The table lists the volume per atom and maximum zone-centre phonon frequency without LO shift of 11 crystals that contain titanium. All values were calculated with PET-OMAD-S in UPET 0.3.1.

| crystal | volume per atom (Å³) | max. phonon at Γ, no LO shift (cm⁻¹) |
|---|---|---|
| ZrTi3Si3Ge (Pm) | 15.5 | 436.66 |
| Ti5Ta (P-62m) | 16.9 | 286.07 |
| Ti2Pd3MoGe3 (Amm2) | 15.1 | 269.61 |
| TiTaSiC (R3m) | 13.2 | 688.51 |
| TiWO4 (Cmmm) | 10.7 | 697.15 |
| TiSO (P2_13) | 12.9 | 555.58 |
| TiMoN2 (R3m) | 11.7 | 821.81 |
| TiTaMo2 (Pmmm) | 15.8 | 287.74 |
| TiAl2 (Cmmm) | 15.6 | 345.64 |
| TiNbSi4 (Amm2) | 14.2 | 452.44 |
| TiTe2 (Fd-3m) | 25.9 | 258.66 |

As a rule here, the maximum zone-centre phonon frequency without LO shift is lower in crystals whose volume per atom is larger. Compare TiTaMo2 with Ti2Pd3MoGe3. With 15.8 Å³ against 15.1 Å³, TiTaMo2 has the larger volume per atom. Its maximum zone-centre phonon frequency without LO shift, however, is higher, at 287.74 cm⁻¹ against 269.61 cm⁻¹. TiTe2 has the largest volume per atom in the table, 25.9 Å³. The smallest volume per atom belongs to TiWO4, at 10.7 Å³.